Results for crystals of two elements: maximum zone-centre phonon frequency without LO shift and mean nearest-neighbour distance

Listed below are the maximum zone-centre phonon frequency without LO shift and mean nearest-neighbour distance of 15 crystals of two elements, as calculated with LDA using VASP. The mean atomic mass is given for reference and is derived from the chemical formula alone.

```
crystal	structure	max. phonon at Γ, no LO shift (cm⁻¹)	mean nearest-neighbour distance (Å)	mean atomic mass (u)
TiO2	I4_1/amd	642.6	1.915	27
Si3C	P-4m2	632.8	2.043	24
GaP	R-3m	462.1	2.273	50
Si3Ge	P3m1	494.3	2.355	39
PdAs2	C2/c	276.2	2.410	85
Cu2Au	CdI2 type	247.3	2.519	108
ZnGa	P4/mmm	131.9	2.522	68
HgSe	wurtzite	183.2	2.633	140
FePt	P4/mmm	240.2	2.635	125
MnAu	CsCl type	189.2	2.677	126
WMo3	Fm-3m	227.9	2.702	118
ZrSe	NiAs type	235.8	2.710	85
AuSb2	Pa-3	164.1	2.751	147
Li3Cd	Fm-3m	368.4	2.780	33
InAg	P4/mmm	133.1	2.979	111
```

Where the maximum zone-centre phonon frequency without LO shift is higher, the mean atomic mass is mostly lower. Counter to this tendency, the mean atomic mass of FePt (125 u) is higher than that of ZnGa (68 u), even though the maximum zone-centre phonon frequency without LO shift of FePt is higher (240.2 cm⁻¹ vs 131.9 cm⁻¹). The maximum zone-centre phonon frequency without LO shift is highest for TiO2 (642.6 cm⁻¹) and lowest for ZnGa (131.9 cm⁻¹).